# Calculated minimum direct gaps of crystals that contain rubidium

We calculated the minimum direct gaps of 8 crystals that contain rubidium with PBE, using FLEUR MaX-R8.1, and list them in the following table. Before the property calculations, each structure was relaxed with PBEsol. Unlike the calculated columns, the mean atomic mass comes from the formula.

<table>
<tr><th>crystal</th><th>structure</th><th>mean atomic mass (u)</th><th>minimum direct gap (eV)</th></tr>
<tr><td>RbPb2AsBr2</td><td>P-6m2</td><td>122.4</td><td>0.15</td></tr>
<tr><td>CsRbPb2I6</td><td>P4/mmm</td><td>139.4</td><td>1.27</td></tr>
<tr><td>Rb2TlBiCl6</td><td>Fm-3m</td><td>79.7</td><td>1.83</td></tr>
<tr><td>Rb2Te</td><td>antifluorite</td><td>99.5</td><td>2.22</td></tr>
<tr><td>Rb2SnCl6</td><td>Fm-3m</td><td>55.8</td><td>2.53</td></tr>
<tr><td>RbI</td><td>rock salt</td><td>106.2</td><td>3.94</td></tr>
<tr><td>Rb2KBiF6</td><td>Fm-3m</td><td>53.3</td><td>4.84</td></tr>
<tr><td>RbKMg2F6</td><td>P4/mmm</td><td>28.7</td><td>7.59</td></tr>
</table>

Values of minimum direct gap range from 0.15 eV for RbPb2AsBr2 to 7.59 eV for RbKMg2F6. Crystals with a higher mean atomic mass tend to have a smaller minimum direct gap. The trend does not hold for RbI and Rb2TlBiCl6, among others: RbI has the higher mean atomic mass of the two (106.2 u against 79.7 u) but a larger minimum direct gap (3.94 eV against 1.83 eV).